This table contains 7 zirconium vacancies in crystals that contain carbon. Their defect formation energy, maximum shift of a host atom and outward shift of the neighbours were computed in SevenNet with SevenNet-0.

| crystal | crystal structure | defect | defect formation energy (eV) | max. shift of a host atom (Å) | mean outward shift of neighbours (Å) |
|---|---|---|---|---|---|
| ZrTa4C5 | R-3m | Zr vacancy, cell of 39 atoms | 4.66 | 0.058 | 0.1 |
| ZrHf2CN2 | I4/mmm | Zr vacancy, cell of 29 atoms | 4.49 | 0.130 | 0.1 |
| Zr3TiC4 | Pm-3m | Zr vacancy, cell of 31 atoms | 8.34 | 0.084 | 0.1 |
| ZrTiC2 | R-3m | Zr vacancy, cell of 27 atoms | 6.97 | 0.086 | 0.1 |
| Zr3Hf2CN4 | R3m | Zr vacancy (site 1 of 3), cell of 29 atoms | 4.72 | 0.121 | 0.1 |
| Zr5CN4 | R-3m | Zr vacancy (site 1 of 3), cell of 29 atoms | 3.27 | 0.141 | 0.1 |
| Zr3CN | R3c | Zr vacancy, cell of 29 atoms | 3.66 | 0.222 | 0.2 |

Where the defect formation energy is higher, the maximum shift of a host atom is mostly smaller. Against the trend, a higher defect formation energy is found for the Zr vacancy in ZrTiC2 than for the Zr vacancy in ZrTa4C5 (6.97 eV and 4.66 eV), whereas the maximum shift of a host atom of the Zr vacancy in ZrTiC2 is larger: 0.086 Å, compared with 0.058 Å. The mean maximum shift of a host atom is 0.153 Å for the 4 crystals that contain nitrogen and 0.076 Å for all others. The maximum shift of a host atom ranges from 0.058 Å for the Zr vacancy in ZrTa4C5 to 0.222 Å for the Zr vacancy in Zr3CN.

Neutral defects are considered throughout, with energies referred to the pure elements as the source and sink of the exchanged atoms.